## Young's modulus, formation energy, bulk modulus and density for a set of crystals of two elements

Below are the Young's modulus, formation energy, bulk modulus and density of 11 crystals of two elements. All values were calculated with PET-OMat-S, using UPET 0.3.1.

<table>
<tr><th>crystal</th><th>structure</th><th>Young's modulus (GPa)</th><th>formation energy (eV/atom)</th><th>bulk modulus (GPa)</th><th>density (g/cm³)</th></tr>
<tr><td>FeRu3</td><td>Cu3Au type</td><td>390.2</td><td>0.157</td><td>218.6</td><td>11.4</td></tr>
<tr><td>Ir2P</td><td>antifluorite</td><td>213.7</td><td>-0.409</td><td>272.0</td><td>15.8</td></tr>
<tr><td>Co6Cu</td><td>P-3m1</td><td>213.5</td><td>0.035</td><td>164.9</td><td>9.0</td></tr>
<tr><td>Co2Rh</td><td>C2/m</td><td>212.1</td><td>0.060</td><td>108.4</td><td>10.1</td></tr>
<tr><td>Co3Cu</td><td>P-6m2</td><td>199.1</td><td>0.065</td><td>171.8</td><td>9.0</td></tr>
<tr><td>Al2Cu</td><td>P4/mmm</td><td>121.5</td><td>-0.039</td><td>89.0</td><td>4.0</td></tr>
<tr><td>Sc2Se3</td><td>Immm</td><td>68.8</td><td>-1.680</td><td>45.0</td><td>4.4</td></tr>
<tr><td>Al6In</td><td>C2/m</td><td>39.7</td><td>0.081</td><td>57.3</td><td>3.6</td></tr>
<tr><td>CdSb2</td><td>Pna2_1</td><td>36.9</td><td>0.014</td><td>30.1</td><td>5.3</td></tr>
<tr><td>GaSb</td><td>NiAs type</td><td>22.9</td><td>0.067</td><td>55.3</td><td>6.5</td></tr>
<tr><td>K4Bi3</td><td>Cmcm</td><td>18.6</td><td>-0.341</td><td>12.6</td><td>4.2</td></tr>
</table>

The highest density belongs to Ir2P (15.8 g/cm³), the lowest density to Al6In (3.6 g/cm³). Crystals with a higher Young's modulus mostly have a higher density as well. Al2Cu and GaSb run against this tendency. Al2Cu has the higher Young's modulus, 121.5 GPa against 22.9 GPa, but its density, 4.0 g/cm³, is lower than the 6.5 g/cm³ of GaSb. For Ir2P, the Young's modulus is 213.7 GPa and the density is 15.8 g/cm³. For Co2Rh, these are 212.1 GPa and 10.1 g/cm³. The Young's modulus is nearly the same, the density clearly is not.